For 8 crystals that contain barium, formation energy and volume per atom were calculated with MACE-MPA-0, using MACE. The results are collected below. Unlike the other values, the mean atomic mass comes directly from the formula.

| crystal | structure | mean atomic mass (u) | formation energy (eV/atom) | volume per atom (Å³) |
|---|---|---|---|---|
| Ba2HfTe4 | I4/mmm | 138 | -1.331 | 38.59 |
| BaNi2Ge2 | I4/mmm | 80 | -0.463 | 20.82 |
| Ba2LaTaO6 | P4/mmm | 69 | -3.030 | 17.07 |
| Ba2TaGaO6 | Fm-3m | 62 | -2.861 | 13.56 |
| Ba2CeZrO6 | P4/mmm | 60 | -3.317 | 16.65 |
| Ba2HfTiO6 | P4mm | 60 | -3.376 | 14.17 |
| BaNaZrBiO6 | F-43m | 56 | -2.297 | 15.07 |
| Ba2CaTi3O9 | Cmm2 | 40 | -3.229 | 13.12 |

A larger volume per atom tends to come with a higher mean atomic mass. Compare BaNaZrBiO6 and Ba2TaGaO6. With 15.07 Å³, the volume per atom of BaNaZrBiO6 is larger than the 13.56 Å³ of Ba2TaGaO6, yet its mean atomic mass, 56 u, is lower than 62 u.